The table lists the density of states near the Fermi level and volume per atom of 19 crystals of two elements, calculated with LDA in SIESTA 5.4.2. Unlike the calculated columns, the mean atomic mass comes from the formula.

\begin{tabular}{lrrrr}
\hline
crystal & structure & mean atomic mass (u) & DOS within 0.2 eV of the Fermi level (states/eV per atom) & volume per atom (Å³) \\
\hline
WB & Cmcm & 97.3 & 0.389 & 10.1 \\
NbO2 & rutile & 41.6 & 0.505 & 11.5 \\
Cu2Pt & cubic Laves & 107.4 & 0.327 & 12.1 \\
BeAu & R-3m & 103.0 & 0.304 & 12.8 \\
CoAs & NiAs type & 66.9 & 0.639 & 13.1 \\
V3W & P4/mmm & 84.2 & 1.352 & 13.4 \\
Al2Cu & Cmmm & 39.2 & 0.344 & 13.8 \\
WMo2 & P-3m1 & 125.2 & 0.555 & 15.3 \\
TaW4 & C2/m & 183.3 & 0.385 & 15.7 \\
NbW4 & C2/m & 165.7 & 0.409 & 15.7 \\
Ta4Ge3 & C2/m & 134.5 & 0.624 & 17.0 \\
W2Ge & P-31m & 146.8 & 0.498 & 18.0 \\
Zr2Au & I4/mmm & 126.5 & 0.523 & 19.8 \\
HgSe & I4/mmm & 139.8 & 0.446 & 22.3 \\
MgBi & WC type & 116.6 & 0.505 & 26.5 \\
GeSn & wurtzite & 95.7 & 0.031 & 28.3 \\
In3Te4 & R-3m & 122.1 & 0.242 & 29.6 \\
In2Te3 & P3m1 & 122.5 & 0.380 & 35.7 \\
BaSn & Cmcm & 128.0 & 0.370 & 36.9 \\
\hline
\end{tabular}

Of all entries, V3W has the highest density of states near the Fermi level, at 1.352 states/eV per atom, and GeSn the lowest density of states near the Fermi level, at 0.031 states/eV per atom. The values of density of states near the Fermi level scatter without a clear dependence on volume per atom.